# Results for crystals that contain oxygen: band gaps

The values below are band gaps of 10 crystals that contain oxygen, computed with PBE+U as implemented in VASP 6.6.1. These calculations start from structures relaxed with another method, PBEsol. Unlike the other columns, the mean atomic mass comes directly from the formula, not from the calculations.

```
crystal     structure  mean atomic mass (u)  band gap (eV)
Gd2SeO2         P-3m1                    85          1.955
YIn3O6             R3                    53          2.087
HfVO4          P2_1/c                    49          1.318
HfVO4          Pmn2_1                    49          1.750
SrTi2PbO6      P4/mmm                    49          2.499
ScNbCd2O6      P4/mmm                    46          0.000
CrRe2MoO12     I4/mmm                    45          0.000
ZrNbO4         P2_1/m                    41          0.000
Zr3VO8          Pm-3m                    38          0.000
VO2            rutile                    28          0.000
```

Where the mean atomic mass is higher, the band gap is usually larger too. Against this tendency, Gd2SeO2 combines a higher mean atomic mass than SrTi2PbO6 (85 u against 49 u) with a band gap that is smaller (1.955 eV against 2.499 eV).